Crystals of four elements compared by minimum optical phonon frequency and density

Below are the minimum optical phonon frequency and density of 10 crystals of four elements. All values come from SevenNet-l3i5 calculations run in SevenNet.

| crystal | structure | min. optical phonon at Γ (cm⁻¹) | density (g/cm³) |
|---|---|---|---|
| Li4Cd2SnPb | R-3m | 15.9 | 6.13 |
| Ba2ScTaO6 | Pmm2 | -100.6 | 6.82 |
| NiPd2SiGe2 | P-4m2 | 42.4 | 8.10 |
| ZnPbTeSe | P3m1 | 19.7 | 5.99 |
| LaGaAu2O4 | C2/m | -26.0 | 8.58 |
| HfSnPb2O6 | I4/m | -73.7 | 9.52 |
| Li2Nb2Se3O3 | R3 | -120.8 | 4.77 |
| NaZr2BiO6 | P4/mmm | -178.0 | 5.91 |
| HfTi2NbO8 | Cmmm | 76.9 | 5.89 |
| TaCrRu2N4 | P3m1 | -108.8 | 9.93 |

Comparing the minimum optical phonon frequency with the density across the table shows no clear pattern. Looking at the minimum optical phonon frequency, HfTi2NbO8 comes out on top with 76.9 cm⁻¹, and NaZr2BiO6 comes last with -178.0 cm⁻¹.

The phonon frequencies are listed with imaginary values shown as negative numbers. Any such value tells us the structure isn't stable in this form.